For 8 point defects in crystals that contain zinc, maximum gap near the Fermi level and maximum atomic spin moment were calculated with LDA using CP2K 2026.2 and are tabulated below. The structures used here were relaxed with PBE in advance.

| crystal | crystal structure | defect | max. gap near the Fermi level (eV) | max. spin moment of an atom (μB) |
|---|---|---|---|---|
| ZnSiN2 | P3m1 | Cu-doped, cell of 36 atoms | 0.6 | 0.3 |
| Zn2GeSnO6 | R3 | Sn vacancy, cell of 39 atoms | 1.5 | 0.0 |
| ZnO | Immm | Zn vacancy, −1% biaxial strain in the (110) plane, cell of 31 atoms | 0.7 | 0.1 |
| MgZnO2 | P3m1 | Ag-doped, cell of 36 atoms | 1.1 | 0.3 |
| ZrZnF6 | Fm-3m | Zr vacancy, cell of 31 atoms | 5.4 | 0.5 |
| ZnAl6SnN8 | Pm | N vacancy (site 4 of 6), cell of 31 atoms | 2.1 | 0.4 |
| ZnGeO3 | R-3 | Ag-doped, cell of 40 atoms | 0.8 | 0.4 |
| Mg6ZnS7 | R-3m | S-on-Mg antisite (site 3 of 3), cell of 42 atoms | 0.4 | 1.0 |

These entries show no clear dependence of the maximum gap near the Fermi level on the maximum atomic spin moment. Of all entries, the Zr vacancy in ZrZnF6 has the largest maximum gap near the Fermi level and the S-on-Mg antisite in Mg6ZnS7 the smallest maximum gap near the Fermi level, at 5.4 eV and 0.4 eV.